### Phonon-limited resistivity at 300 K, formation energy, product of resistivity and mean free path and electron mean free path at 300 K of crystals that contain oxygen

The table lists phonon-limited resistivity at 300 K, formation energy, product of resistivity and mean free path and electron mean free path at 300 K for 12 crystals that contain oxygen. All values were calculated with r2SCAN in the unnamed code.

| crystal | structure | resistivity from phonons at 300 K (μΩ cm) | formation energy (eV/atom) | resistivity × mean free path (×10⁻¹⁶ Ω m²) | electron mean free path at 300 K (nm) |
|---|---|---|---|---|---|
| Zr4O | Pm-3m | 20.42 | -1.2000 | 11.14 | 5.83 |
| Ti4O | Pm-3m | 28.46 | -1.1975 | 11.36 | 4.20 |
| IrRuO4 | Cmmm | 13.08 | -1.0784 | 13.93 | 12.32 |
| BaNbO3 | cubic perovskite | 10.39 | -3.1161 | 15.26 | 15.40 |
| Ti2O | CdI2 type | 19.68 | -1.9912 | 16.24 | 8.32 |
| La3GaO | Pm-3m | 28.50 | -1.5255 | 17.37 | 6.47 |
| La3InO | Pm-3m | 25.15 | -1.5978 | 18.69 | 7.94 |
| La3AlO | Pm-3m | 22.83 | -1.4622 | 18.78 | 8.47 |
| Lu3MgO | Pm-3m | 35.54 | -1.2314 | 18.80 | 6.32 |
| MgSc3O | Pm-3m | 28.02 | -1.3469 | 20.27 | 8.09 |
| Ba3MgO | Pm-3m | 62.88 | -1.1194 | 21.26 | 4.00 |
| Y3MgO | Pm-3m | 29.19 | -1.3311 | 23.69 | 8.90 |

Y3MgO has the largest product of resistivity and mean free path in the table, 23.69 ×10⁻¹⁶ Ω m². Zr4O has the smallest product of resistivity and mean free path, 11.14 ×10⁻¹⁶ Ω m². There is a tendency here. Crystals with a larger product of resistivity and mean free path usually have a higher phonon-limited resistivity at 300 K. BaNbO3 goes against this: its product of resistivity and mean free path is larger than that of Zr4O (15.26 ×10⁻¹⁶ Ω m² against 11.14 ×10⁻¹⁶ Ω m²), yet its phonon-limited resistivity at 300 K is lower (10.39 μΩ cm against 20.42 μΩ cm).